## Calculated net spin moments per atom of crystals that contain iron

For 14 crystals that contain iron, the net spin moments per atom were calculated with PBEsol using Quantum ESPRESSO, and the results are collected below. The listed mean atomic mass derives from composition alone, not from the calculations.

```
crystal              mean atomic mass (u)  net moment per atom (μB)
Fe3Ge (Fm-3m)                        60.0                       1.3
MnFe4 (Fmmm)                         55.7                       1.9
Fe5Ni3Pt2 (P2/m)                     84.5                       1.6
Fe3PtB4 (Pm)                         50.7                       0.3
FeCo6Ni (Pm)                         58.5                       1.6
CaFeF4 (I4/mcm)                      28.7                       0.7
KFeCl3 (Pnma)                        40.3                       0.8
Fe2NO5 (I4_1/amd)                    25.7                       0.0
Fe3Ni2 (C2/m)                        57.0                       1.8
InFe3C (Pm-3m)                       58.9                       0.7
Mn4Fe7RhSi4 (P-43m)                  51.6                       0.8
SrZrFe2O6 (P4/mmm)                   38.7                       0.4
TiFeCo2 (Heusler)                    55.4                       1.3
LaFeO3 (Pnma)                        48.6                       0.6
```

- Values of net spin moment per atom range from 0.0 μB for Fe2NO5 to 1.9 μB for MnFe4.
- Crystals with a higher mean atomic mass tend to have a larger net spin moment per atom as well.
- Exceptions exist. One is Fe3Ge, whose mean atomic mass of 60.0 u is higher than the 55.7 u of MnFe4, while its net spin moment per atom of 1.3 μB is smaller than the 1.9 μB of MnFe4.